# Calculated electron affinity, mean nearest-neighbour distance and band gap for films that contain boron

The table lists 8 films that contain boron. For each, it gives the electron affinity, mean nearest-neighbour distance and band gap. All values were calculated with PBEsol in VASP 6.6.1.

| crystal | crystal structure | film | electron affinity (eV) | mean nearest-neighbour distance (Å) | band gap (eV) |
|---|---|---|---|---|---|
| ScBN2(11-20) | P3m1 | 6.1 Å | 1.548 | 1.61 | 1.21 |
| BN(10-10) | wurtzite | 13.2 Å | 2.721 | 1.52 | 3.75 |
| Sc5Al3B2N10(11-20) | – | 8 Å, B at the surface | 3.076 | 1.87 | 0.65 |
| GaB2N3(100) | Imm2 | 5.4 Å | 3.567 | 1.56 | 2.34 |
| InBSbP(11-20) | P3m1 | 3.9 Å | 4.318 | 2.11 | 0.86 |
| Al2B3As5(11-20) | R3m | 7.2 Å | 4.560 | 2.12 | 0.55 |
| BSi2As(110) | I-42d | 3.6 Å | 4.612 | 2.00 | 0.22 |
| Zn2AgBO4(100) | I-42m | 11.8 Å | 5.866 | 1.70 | 0.65 |

Among these crystals, BN(10-10) has the largest band gap. BSi2As(110) has the smallest one. There is an inverse trend here. Where the mean nearest-neighbour distance is larger, the band gap is mostly smaller. Not every pair fits. InBSbP(11-20) has the larger mean nearest-neighbour distance, 2.11 Å compared with 1.87 Å for Sc5Al3B2N10(11-20). Its band gap, 0.86 eV, is larger than the 0.65 eV of Sc5Al3B2N10(11-20). Split the table into two groups. The 4 crystals that contain nitrogen have a mean band gap of 1.99 eV. The rest average 0.57 eV.